Calculations with PBEsol, run in GPAW, provide the work function, mean nearest-neighbour distance, density of states near the Fermi level and surface energy of the 14 films that contain scandium listed below.

```
crystal        crystal structure    film  work function (eV)  mean nearest-neighbour distance (Å)  DOS within 0.2 eV of the Fermi level (states/eV per atom)  surface energy (J/m²)
YSc(11-20)               WC type   6.9 Å               3.013                                 3.22                                                       1.84                   1.16
Sc3Sn(111)            Cu3Au type   7.7 Å               3.736                                 3.12                                                       1.74                   1.21
ScBi(001)              rock salt  11.9 Å               4.247                                 2.93                                                       0.20                   0.57
Sc2In(10-10)            P6_3/mmc  12.9 Å               3.790                                 2.92                                                       1.03                   1.42
ScTe(10-10)            NiAs type   7.0 Å               3.818                                 2.85                                                       0.68                   0.68
ScNbGa2(110)              P4/mmm  10.2 Å               3.762                                 2.81                                                       0.73                   1.39
LiSc2Pt(110)             Heusler   9.2 Å               3.790                                 2.73                                                       1.02                   1.38
Li2ScAg2(110)               C2/m  10.4 Å               2.773                                 2.68                                                       0.56                   1.04
ScAuGe(10-10)             P6_3mc   3.7 Å               4.547                                 2.63                                                       1.16                   1.59
ScTaGe4(110)                F222   8.8 Å               4.197                                 2.57                                                       0.56                   1.60
ScSi(001)                   Cmcm  12.7 Å               3.742                                 2.57                                                       0.66                   1.62
ScCoSn(110)                 Fmmm   6.8 Å               3.622                                 2.54                                                       0.87                   1.33
ScVSiGe(010)              Pmc2_1  10.1 Å               4.307                                 2.51                                                       1.04                   2.09
ScN(110)               rock salt   4.7 Å               3.362                                 2.18                                                       0.29                   3.27
```

Among the crystals in the table, YSc(11-20) has the largest mean nearest-neighbour distance, at 3.22 Å, while ScN(110) has the smallest, at 2.18 Å. As a rule, those crystals whose surface energy is higher have a mean nearest-neighbour distance that is smaller. Not every pair follows the trend. Sc2In(10-10), whose surface energy is higher than that of Li2ScAg2(110) (1.42 J/m² versus 1.04 J/m²), has a mean nearest-neighbour distance of 2.92 Å, which is larger than the 2.68 Å found for Li2ScAg2(110). The same irregularity appears in the comparison of Sc3Sn(111) with ScTe(10-10), where Sc3Sn(111) combines the higher surface energy (1.21 J/m², against 0.68 J/m²) with a mean nearest-neighbour distance that is larger (3.12 Å, against 2.85 Å).